# Computed volume per atom and formation energy across crystals that contain gallium

For 15 crystals that contain gallium, the volume per atom and formation energy were calculated with PBEsol+D3 using GPAW. The results are given below.

| crystal | structure | volume per atom (Å³) | formation energy (eV/atom) |
|---|---|---|---|
| AgGaS2 | I-42d | 20.6 | -0.60 |
| AlGaInP3 | P3m1 | 21.8 | -0.36 |
| Ga2BP3 | Cmc2_1 | 16.8 | -0.33 |
| Al3GaH12 | R-3m | 11.5 | 0.05 |
| AlGaInAs3 | P3m1 | 24.2 | -0.28 |
| GaB5P6 | P31m | 12.7 | -0.34 |
| Ga3AsP2 | Cm | 21.1 | -0.35 |
| Ga3SbAs2 | I-4m2 | 24.4 | -0.22 |
| Al2Ga4As3P3 | P1 | 21.4 | -0.38 |
| AlGa2P3 | Cc | 20.3 | -0.44 |
| Ga4Sb3As | Amm2 | 26.7 | -0.15 |
| GaBP2 | P3m1 | 15.6 | -0.14 |
| GaIn2AsP2 | Imm2 | 24.0 | -0.26 |
| GaInTe2 | P-3m1 | 31.4 | -0.28 |
| GaN | wurtzite | 11.7 | -0.59 |

The highest formation energy in the table belongs to Al3GaH12, at 0.05 eV/atom. The lowest formation energy belongs to AgGaS2, at -0.60 eV/atom. No consistent relation between the formation energy and the volume per atom is apparent here.